We calculated the mean nearest-neighbour distance and band gap of 11 crystals that contain germanium with rSCAN. The calculations used GPAW. The table gives the results. Mean atomic masses are taken from the formula alone.

\begin{tabular}{lrrr}
\hline
crystal & mean nearest-neighbour distance (Å) & band gap (eV) & mean atomic mass (u) \\
\hline
GeSiC2 (P3m1) & 1.91 & 2.1 & 31 \\
Si4Ge3C (P-43m) & 2.15 & 0.0 & 43 \\
GeC (rock salt) & 2.16 & 0.0 & 42 \\
V2GeC (R3m) & 2.17 & 0.0 & 47 \\
Be2Ge (antifluorite) & 2.32 & 0.0 & 30 \\
Si3Ge (P-4m2) & 2.37 & 0.6 & 39 \\
SiGe (zinc blende) & 2.40 & 0.8 & 50 \\
SiGe5 (P3m1) & 2.43 & 0.6 & 65 \\
TiGe (zinc blende) & 2.52 & 0.4 & 60 \\
GePb (wurtzite) & 2.74 & 0.0 & 140 \\
GeSn2 (fluorite) & 3.00 & 0.0 & 103 \\
\hline
\end{tabular}

The mean nearest-neighbour distance largely follows the mean atomic mass. Crystals with a higher mean atomic mass mostly show a larger mean nearest-neighbour distance. Compare Si4Ge3C with Be2Ge. The mean atomic mass of Si4Ge3C is higher, at 43 u against 30 u. But its mean nearest-neighbour distance is smaller, at 2.15 Å against 2.32 Å.